The substitution energy and distance to the site's neighbours of lanthanum-doped crystals

With PET-OMat-S in UPET 0.3.1, the substitution energy and distance to the site's neighbours were calculated for 17 lanthanum-doped crystals. The results are listed in the table.

| crystal | crystal structure | defect | substitution energy (eV) | mean distance to neighbours (Å) |
|---|---|---|---|---|
| Sc2Si2O7 | Fd-3m | La-doped, cell of 44 atoms | 1.24 | 2.2870 |
| TiN | rock salt | La-doped, cell of 54 atoms | 4.07 | 2.3437 |
| LiNbO3 | R3c | La-doped, cell of 40 atoms | 3.31 | 2.3564 |
| MgZnO2 | P4/mmm | La-doped, cell of 32 atoms | 1.06 | 2.3652 |
| Hf2SiGeO8 | I-4 | La-doped, cell of 24 atoms | 2.99 | 2.4318 |
| BaF2 | fluorite | La-doped, cell of 24 atoms | 0.85 | 2.5013 |
| YNi2B2C | I4/mmm | La-doped, cell of 30 atoms | 0.62 | 2.6124 |
| Ba2ZrTiO6 | Fm-3m | La-doped, cell of 40 atoms | -1.04 | 2.8221 |
| Sr3AlO4F | I4/mcm | La-doped, cell of 36 atoms | -0.22 | 2.8251 |
| Ba2TiNbO6 | P4/mmm | La-doped, cell of 30 atoms | -0.54 | 2.8487 |
| ThSc3As4 | Pm-3m | La-doped, cell of 32 atoms | -0.03 | 2.8593 |
| Ba2Nb5O9 | P4/mmm | La-doped, cell of 32 atoms | 0.14 | 2.9051 |
| ThB6 | Pm-3m | La-doped, cell of 28 atoms | -0.51 | 3.0284 |
| Ba5Al5Pb | P-6m2 | La-doped, cell of 33 atoms | -0.10 | 3.4004 |
| BaSrAlGa3 | P3m1 | La-doped, cell of 24 atoms | -0.42 | 3.4388 |
| SrPtSi | P2_13 | La-doped, cell of 24 atoms | -0.45 | 3.6568 |
| AcBa3 | P6_3/mmc | La-doped, cell of 24 atoms | 0.26 | 4.1843 |

The substitution energy and the distance to the site's neighbours tend to move in opposite directions. A higher substitution energy is mostly found with a smaller distance to the site's neighbours. Against this tendency, the distance to the site's neighbours of La-doped AcBa3 (4.1843 Å) is larger than that of La-doped Ba2ZrTiO6 (2.8221 Å), although La-doped AcBa3 has a higher substitution energy (0.26 eV against -1.04 eV). The distance to the site's neighbours ranges from 2.2870 Å for La-doped Sc2Si2O7 to 4.1843 Å for La-doped AcBa3. The crystals that contain strontium number 3. A mean distance to the site's neighbours of 3.3069 Å is found for them, against 2.7819 Å for the rest.